Calculations with PBE in GPAW 26.7.0 supplied the longitudinal speed of sound, elastic constant C11, band gap and mean nearest-neighbour distance for the 13 crystals of space group P3m1 listed here.

```json
[
  {"crystal": "K2Pb2SbP", "longitudinal speed of sound (km/s)": 2.627, "C11 (GPa)": 39.0, "band gap (eV)": 0.3, "mean nearest-neighbour distance (Å)": 3.06},
  {"crystal": "Zn2HgTe2S", "longitudinal speed of sound (km/s)": 3.342, "C11 (GPa)": 65.7, "band gap (eV)": 0.0, "mean nearest-neighbour distance (Å)": 2.56},
  {"crystal": "BeCd2Te2Se", "longitudinal speed of sound (km/s)": 3.529, "C11 (GPa)": 66.4, "band gap (eV)": 0.6, "mean nearest-neighbour distance (Å)": 2.55},
  {"crystal": "ZnCd2Se3", "longitudinal speed of sound (km/s)": 3.682, "C11 (GPa)": 74.5, "band gap (eV)": 0.6, "mean nearest-neighbour distance (Å)": 2.58},
  {"crystal": "CdHgS2", "longitudinal speed of sound (km/s)": 3.539, "C11 (GPa)": 75.9, "band gap (eV)": 0.2, "mean nearest-neighbour distance (Å)": 2.58},
  {"crystal": "Ge2SnTeSe2", "longitudinal speed of sound (km/s)": 3.295, "C11 (GPa)": 84.0, "band gap (eV)": 0.4, "mean nearest-neighbour distance (Å)": 2.80},
  {"crystal": "ZnCd2S3", "longitudinal speed of sound (km/s)": 4.371, "C11 (GPa)": 88.3, "band gap (eV)": 1.2, "mean nearest-neighbour distance (Å)": 2.46},
  {"crystal": "ScCuTe2", "longitudinal speed of sound (km/s)": 3.849, "C11 (GPa)": 89.7, "band gap (eV)": 0.2, "mean nearest-neighbour distance (Å)": 2.67},
  {"crystal": "LiGaSeS", "longitudinal speed of sound (km/s)": 4.427, "C11 (GPa)": 112.2, "band gap (eV)": 0.9, "mean nearest-neighbour distance (Å)": 2.58},
  {"crystal": "GaB2SbAs2", "longitudinal speed of sound (km/s)": 5.673, "C11 (GPa)": 171.2, "band gap (eV)": 0.0, "mean nearest-neighbour distance (Å)": 2.22},
  {"crystal": "Mg3ZnO4", "longitudinal speed of sound (km/s)": 7.265, "C11 (GPa)": 186.9, "band gap (eV)": 2.1, "mean nearest-neighbour distance (Å)": 1.99},
  {"crystal": "TaNbSi", "longitudinal speed of sound (km/s)": 4.731, "C11 (GPa)": 204.3, "band gap (eV)": 0.0, "mean nearest-neighbour distance (Å)": 2.56},
  {"crystal": "HfMoC", "longitudinal speed of sound (km/s)": 5.093, "C11 (GPa)": 376.9, "band gap (eV)": 0.0, "mean nearest-neighbour distance (Å)": 2.19}
]
```

Read row by row, the table suggests that the longitudinal speed of sound mostly follows the elastic constant C11 upward. The trend fails for Ge2SnTeSe2 against BeCd2Te2Se: Ge2SnTeSe2 leads in elastic constant C11 (84.0 GPa against 66.4 GPa), but its longitudinal speed of sound is lower (3.295 km/s against 3.529 km/s).

Also at odds with the trend are TaNbSi and GaB2SbAs2. The elastic constant C11 of TaNbSi, 204.3 GPa, is higher than that of GaB2SbAs2, 171.2 GPa, whereas the longitudinal speed of sound of TaNbSi, 4.731 km/s, is lower than the 5.673 km/s found for GaB2SbAs2. Of all the entries, HfMoC shows the highest elastic constant C11 and K2Pb2SbP the lowest: 376.9 GPa against 39.0 GPa.